This entry records mean nearest-neighbour distance, maximum zone-centre phonon frequency without LO shift and minimum optical phonon frequency for 12 crystals of space group P4/mmm that contain arsenic. None of the values are measured: each comes from a SevenNet-l3i5 calculation in SevenNet.

<table>
<tr><th>crystal</th><th>mean nearest-neighbour distance (Å)</th><th>max. phonon at Γ, no LO shift (cm⁻¹)</th><th>min. optical phonon at Γ (cm⁻¹)</th></tr>
<tr><td>InAuAs2</td><td>2.667</td><td>159.6</td><td>-81.7</td></tr>
<tr><td>NaAs</td><td>3.003</td><td>197.4</td><td>131.0</td></tr>
<tr><td>Sr2AsF</td><td>2.721</td><td>211.9</td><td>37.2</td></tr>
<tr><td>CaYAsS</td><td>2.887</td><td>223.2</td><td>94.3</td></tr>
<tr><td>ScAlAs2</td><td>2.701</td><td>240.6</td><td>53.2</td></tr>
<tr><td>GaNi5As</td><td>2.396</td><td>274.4</td><td>113.2</td></tr>
<tr><td>Ni5GeAs</td><td>2.403</td><td>275.8</td><td>115.6</td></tr>
<tr><td>Ni5SiAs</td><td>2.409</td><td>291.5</td><td>121.6</td></tr>
<tr><td>AlNi5As</td><td>2.410</td><td>316.3</td><td>130.4</td></tr>
<tr><td>BaTaAsO2</td><td>2.373</td><td>339.6</td><td>-252.8</td></tr>
<tr><td>YCd4AsO4</td><td>2.345</td><td>422.0</td><td>49.7</td></tr>
<tr><td>Sr2NbAsO6</td><td>2.169</td><td>601.5</td><td>-235.5</td></tr>
</table>

The largest mean nearest-neighbour distance in the table belongs to NaAs (3.003 Å), and the smallest to Sr2NbAsO6 (2.169 Å). On the whole, crystals with a larger mean nearest-neighbour distance have a lower maximum zone-centre phonon frequency without LO shift. The tendency is not without exceptions. Compare CaYAsS and InAuAs2. Although CaYAsS has the larger mean nearest-neighbour distance (2.887 Å, with 2.667 Å for InAuAs2), its maximum zone-centre phonon frequency without LO shift is higher, at 223.2 cm⁻¹ against 159.6 cm⁻¹. In the table below, any negative phonon frequency is an imaginary one. Where one appears, the structure is not stable as it stands.